### A table of outward shift of the neighbours, defect formation energy and maximum shift of a host atom for point defects in crystals that contain palladium

This table lists the outward shift of the neighbours, defect formation energy and maximum shift of a host atom of 12 point defects in crystals that contain palladium. The values were calculated with PBEsol in VASP.

```json
[
  {"crystal": "PdSeS", "crystal structure": "P2_1/c", "defect": "Se-on-S antisite, cell of 24 atoms", "mean outward shift of neighbours (Å)": 0.1, "defect formation energy (eV)": 0.1, "max. shift of a host atom (Å)": 0.07},
  {"crystal": "PdTe2", "crystal structure": "CdI2 type", "defect": "Te-on-Pd antisite, cell of 27 atoms", "mean outward shift of neighbours (Å)": 0.2, "defect formation energy (eV)": 2.3, "max. shift of a host atom (Å)": 0.23},
  {"crystal": "Y2Pd2Pb", "crystal structure": "P4/mbm", "defect": "Pd-on-Pb antisite, cell of 30 atoms", "mean outward shift of neighbours (Å)": -0.1, "defect formation energy (eV)": 0.3, "max. shift of a host atom (Å)": 0.10},
  {"crystal": "PdPt3Si2", "crystal structure": "Amm2", "defect": "Pd-on-Pt antisite (site 1 of 4), cell of 36 atoms", "mean outward shift of neighbours (Å)": 0.0, "defect formation energy (eV)": -0.1, "max. shift of a host atom (Å)": 0.04},
  {"crystal": "BaPd2AsP", "crystal structure": "P4/mmm", "defect": "Pd-on-P antisite, cell of 30 atoms", "mean outward shift of neighbours (Å)": 0.0, "defect formation energy (eV)": 0.8, "max. shift of a host atom (Å)": 0.37},
  {"crystal": "ScPd3", "crystal structure": "Cu3Au type", "defect": "Pd-on-Sc antisite, cell of 32 atoms", "mean outward shift of neighbours (Å)": 0.0, "defect formation energy (eV)": 0.3, "max. shift of a host atom (Å)": 0.02},
  {"crystal": "PdPtSi", "crystal structure": "I-4m2", "defect": "Si-on-Pt antisite, +3% biaxial strain in the (001) plane, cell of 24 atoms", "mean outward shift of neighbours (Å)": 0.0, "defect formation energy (eV)": 2.0, "max. shift of a host atom (Å)": 0.08},
  {"crystal": "PdPt", "crystal structure": "R-3m", "defect": "Pd-on-Pt antisite, cell of 32 atoms", "mean outward shift of neighbours (Å)": 0.0, "defect formation energy (eV)": 0.0, "max. shift of a host atom (Å)": 0.00},
  {"crystal": "Na2PdC2", "crystal structure": "P-3m1", "defect": "Pd-on-Na antisite, −2% biaxial strain in the (0001) plane, cell of 30 atoms", "mean outward shift of neighbours (Å)": -0.3, "defect formation energy (eV)": 2.1, "max. shift of a host atom (Å)": 0.35},
  {"crystal": "CoNiPdSi6", "crystal structure": "P3m1", "defect": "Pd-on-Co antisite, cell of 36 atoms", "mean outward shift of neighbours (Å)": 0.1, "defect formation energy (eV)": 1.4, "max. shift of a host atom (Å)": 0.17},
  {"crystal": "Au3Pd", "crystal structure": "Cu3Au type", "defect": "Au vacancy, cell of 31 atoms", "mean outward shift of neighbours (Å)": 0.0, "defect formation energy (eV)": 1.2, "max. shift of a host atom (Å)": 0.06},
  {"crystal": "FePd", "crystal structure": "R-3m", "defect": "Fe-on-Pd antisite, cell of 32 atoms", "mean outward shift of neighbours (Å)": 0.0, "defect formation energy (eV)": 0.3, "max. shift of a host atom (Å)": 0.04}
]
```

When the maximum shift of a host atom is larger, the defect formation energy is usually higher too. One exception can be seen when the Pd-on-Pb antisite in Y2Pd2Pb is compared with the Au vacancy in Au3Pd. The Pd-on-Pb antisite in Y2Pd2Pb has the larger maximum shift of a host atom, 0.10 Å against 0.06 Å. But its defect formation energy is lower, 0.3 eV against 1.2 eV.

Another case is the Pd-on-P antisite in BaPd2AsP compared with the Si-on-Pt antisite in PdPtSi. Here the Pd-on-P antisite in BaPd2AsP has 0.37 Å for the maximum shift of a host atom and the Si-on-Pt antisite in PdPtSi has 0.08 Å. For the defect formation energy, the value of the Pd-on-P antisite in BaPd2AsP is 0.8 eV and that of the Si-on-Pt antisite in PdPtSi is 2.0 eV. This means that the Pd-on-P antisite in BaPd2AsP has the larger maximum shift of a host atom but a lower defect formation energy. Among these crystals, the defect formation energy is highest for the Te-on-Pd antisite in PdTe2, with 2.3 eV. It is lowest for the Pd-on-Pt antisite in PdPt3Si2, with −0.1 eV.

All defects here carry no charge. The energies refer to atoms exchanged with the pure elements.